### Worked example: minimum optical phonon frequency and maximum zone-centre phonon frequency without LO shift of crystals that contain nitrogen

We start with a table of 8 crystals that contain nitrogen. Its columns show the minimum optical phonon frequency and maximum zone-centre phonon frequency without LO shift, each calculated with UPET 0.3.1 at the PET-OMat-S level.

| crystal | structure | min. optical phonon at Γ (cm⁻¹) | max. phonon at Γ, no LO shift (cm⁻¹) |
|---|---|---|---|
| ZrNbCN | P3m1 | 158.9 | 683.98 |
| HfW3C2N2 | Pmm2 | -129.7 | 706.14 |
| Hf3W5N8 | Pmm2 | 87.3 | 642.85 |
| ScAl2B2N5 | R3m | -25.4 | 1121.42 |
| Sc2Ni2I3N3 | P-6m2 | -251.2 | 423.32 |
| ScAl2InN4 | R3m | 115.1 | 692.56 |
| TaVN | P4/nmm | 92.0 | 556.33 |
| TaV2N3 | I4/mmm | -41.3 | 654.13 |

The minimum optical phonon frequency ranges from -251.2 cm⁻¹ for Sc2Ni2I3N3 up to 158.9 cm⁻¹ for ZrNbCN. There is no clear link between the minimum optical phonon frequency and the maximum zone-centre phonon frequency without LO shift among these crystals.

A word on reading the table: phonon frequencies listed as negative are really imaginary frequencies. Whenever one appears, the structure is not stable in this form.